I calculated the substitution energy and maximum atomic spin moment for 11 point defects in crystals that contain nitrogen with r2SCAN, using the unnamed code, and list the results below.

| crystal | crystal structure | defect | substitution energy (eV) | max. spin moment of an atom (μB) |
|---|---|---|---|---|
| AlGaB4N6 | Cm | Sn-doped, cell of 72 atoms | 8.5 | 0.2 |
| AlN | wurtzite | Na-doped, cell of 48 atoms | 7.5 | 0.5 |
| MgCN2 | P6_3/mmc | Sb-doped, cell of 72 atoms | 6.8 | 0.3 |
| MnCN2 | R-3m | Ge-doped, cell of 32 atoms | 4.9 | 4.4 |
| ZnGeN2 | Pna2_1 | Au-doped, cell of 32 atoms | 4.4 | 0.3 |
| ScAl2GaN4 | Pm | Cd-doped, cell of 32 atoms | 4.1 | 0.1 |
| MgGa2SiN4 | I-42m | Cd-doped, cell of 40 atoms | 3.9 | 0.1 |
| Mg2InPN4 | Pmn2_1 | Hg-doped, cell of 64 atoms | 3.4 | 0.3 |
| ZnCN2 | I-42d | Ga-doped, cell of 48 atoms | 1.8 | 0.2 |
| GaN | wurtzite | Fe-doped, cell of 48 atoms | 1.6 | 3.6 |
| VWN2 | Imm2 | Mn-doped, cell of 32 atoms | 1.2 | 3.5 |

Sn-doped AlGaB4N6 has the highest substitution energy in the table, at 8.5 eV, and Mn-doped VWN2 the lowest, at 1.2 eV. I see no clear relation between substitution energy and maximum atomic spin moment in this table. The 3 crystals that contain aluminium have a mean substitution energy of 6.7 eV, against 3.5 eV for the others.

The defects are neutral, and their energies are for atoms exchanged with the pure elements.